## Calculated formation energy and effective hole mass of crystals that contain zinc

The calculations used r2SCAN as implemented in the unnamed code. They were carried out for 8 crystals that contain zinc. The table gives the resulting formation energy and effective hole mass.

| crystal | structure | formation energy (eV/atom) | hole mass (mₑ) |
|---|---|---|---|
| MgZn4Te5 | I-4m2 | -0.654 | 0.277 |
| Zn5Cd2Te7 | R3m | -0.544 | 0.309 |
| Mg3Zn2CdTe6 | P31m | -0.799 | 0.338 |
| Zn2Cd2HgS5 | R3m | -0.739 | 0.407 |
| Mg3Zn3Se2S4 | P3m1 | -1.270 | 0.467 |
| Mg3ZnSe4 | P-43m | -1.300 | 0.489 |
| CaMg2ZnCd2Se6 | Cm | -1.193 | 0.584 |
| MgZnGeSnO6 | R3 | -2.025 | 2.417 |

The formation energy ranges from -2.025 eV/atom for MgZnGeSnO6 to -0.544 eV/atom for Zn5Cd2Te7. The effective hole mass and the formation energy tend to move in opposite directions. This holds for most entries.

Compare Zn5Cd2Te7 with MgZn4Te5. Zn5Cd2Te7 has the larger effective hole mass of the two, 0.309 mₑ against 0.277 mₑ. Its formation energy is still higher, -0.544 eV/atom against -0.654 eV/atom. This pair is an exception. The mean formation energy is -0.666 eV/atom for the 3 crystals that contain tellurium. For the rest it is -1.305 eV/atom.